In VASP, with HSEsol, the electron affinity and minimum direct gap were calculated for 9 films with (010) faces, and the table reports the results. Before these calculations, all structures were relaxed with PBEsol.

<table>
<tr><th>crystal</th><th>crystal structure</th><th>film</th><th>electron affinity (eV)</th><th>minimum direct gap (eV)</th></tr>
<tr><td>Hg5Te4Se(010)</td><td>Cm</td><td>9.1 Å</td><td>4.3</td><td>1.217</td></tr>
<tr><td>GaIn2As3(010)</td><td>Cc</td><td>19.0 Å</td><td>4.2</td><td>1.104</td></tr>
<tr><td>Ca2HF3(010)</td><td>–</td><td>7 Å, H at the surface</td><td>0.9</td><td>5.664</td></tr>
<tr><td>Sb2TeSeS(010)</td><td>P2_1/m</td><td>8.1 Å</td><td>3.7</td><td>1.942</td></tr>
<tr><td>Pb2TeS(010)</td><td>–</td><td>8 Å, S at the surface</td><td>4.2</td><td>1.074</td></tr>
<tr><td>PdSeS(010)</td><td>Pca2_1</td><td>17.1 Å</td><td>5.3</td><td>0.374</td></tr>
<tr><td>AlGa3InAs5(010)</td><td>Imm2</td><td>8.1 Å</td><td>3.9</td><td>1.786</td></tr>
<tr><td>Sn2Sb2Te5(010)</td><td>Cm</td><td>6.2 Å</td><td>3.8</td><td>0.830</td></tr>
<tr><td>Ge2SnSe3(010)</td><td>Cm</td><td>4.0 Å</td><td>3.7</td><td>1.972</td></tr>
</table>

The largest electron affinity in the table belongs to PdSeS(010) (5.3 eV), the smallest to Ca2HF3(010) (0.9 eV). In general, a larger electron affinity goes with a smaller minimum direct gap in this table. The tendency does not hold for Hg5Te4Se(010) and Sn2Sb2Te5(010). Of the two, Hg5Te4Se(010) has the larger electron affinity (4.3 eV against 3.8 eV), while its minimum direct gap is larger: 1.217 eV against 0.830 eV.